Maximum gap near the Fermi level and maximum shift of a host atom of point defects in crystals that contain iodine

The maximum gap near the Fermi level and maximum shift of a host atom given here for 8 point defects in crystals that contain iodine are calculated values (LDA, CP2K 2026.2).

| crystal | crystal structure | defect | max. gap near the Fermi level (eV) | max. shift of a host atom (Å) |
|---|---|---|---|---|
| Bi2I5Br | Cm | Br interstitial, cell of 25 atoms | 0.7 | 1.52 |
| CuI | zinc blende | I interstitial, cell of 33 atoms | 1.1 | 0.78 |
| K3I2Cl | C2/m | O interstitial, +2.4% biaxial strain in the (11-20) plane, cell of 25 atoms | 2.0 | 0.74 |
| MgScSe2I | I-4m2 | I vacancy, cell of 24 atoms | 1.6 | 0.26 |
| TlI | I4/mmm | Tl vacancy, +1% biaxial strain in the (001) plane, cell of 31 atoms | 1.8 | 0.20 |
| Sn2I3Br | P3m1 | Sn vacancy (next to 6 I), cell of 23 atoms | 1.6 | 0.16 |
| Cd2I3Cl | R-3m | Cl-on-I antisite, cell of 24 atoms | 1.8 | 0.13 |
| LaIO | P4/nmm | I vacancy, cell of 23 atoms | 2.5 | 0.03 |

The maximum gap near the Fermi level tends to decrease as the maximum shift of a host atom increases: crystals whose maximum shift of a host atom is larger mostly have a smaller maximum gap near the Fermi level. The O interstitial in K3I2Cl and the Sn vacancy in Sn2I3Br do not follow this trend. The O interstitial in K3I2Cl has the larger maximum shift of a host atom (0.74 Å against 0.16 Å), but its maximum gap near the Fermi level is larger (2.0 eV against 1.6 eV). The largest maximum shift of a host atom in the table is found for the Br interstitial in Bi2I5Br, with 1.52 Å. The smallest maximum shift of a host atom is that of the I vacancy in LaIO, with 0.03 Å.